Crystals of space group P-6m2 that contain hydrogen: lattice parameter a, density and formation energy

In this exercise we work with 6 crystals of space group P-6m2 that contain hydrogen, whose lattice parameter a, density and formation energy were computed at the PBE level in GPAW. Keep in mind that the mean atomic mass follows from the formula alone.

| crystal | mean atomic mass (u) | a (Å) | density (g/cm³) | formation energy (eV/atom) |
|---|---|---|---|---|
| V4Ge3SnH4 | 45 | 6.5227 | 6.70 | -0.096 |
| BaScSiH | 53 | 4.7196 | 3.86 | -0.444 |
| V4GeSn3H4 | 53 | 6.5463 | 7.14 | 0.005 |
| BaYSiH | 64 | 4.9037 | 4.20 | -0.461 |
| BaScGeH | 64 | 4.7451 | 4.61 | -0.546 |
| Cs3HBr2 | 93 | 4.8752 | 3.42 | -1.265 |

The lattice parameter a ranges from 4.7196 Å for BaScSiH up to 6.5463 Å for V4GeSn3H4. Lattice parameter a and density tend to move together here, a larger lattice parameter a mostly coming with a higher density.

Compare BaYSiH with BaScGeH. With 4.9037 Å against 4.7451 Å, BaYSiH has the larger lattice parameter a, and still its density is lower: 4.20 g/cm³ against 4.61 g/cm³. Splitting the table helps. For the 3 crystals that contain barium, the mean lattice parameter a is 4.7895 Å, and for the remaining ones it is 5.9814 Å.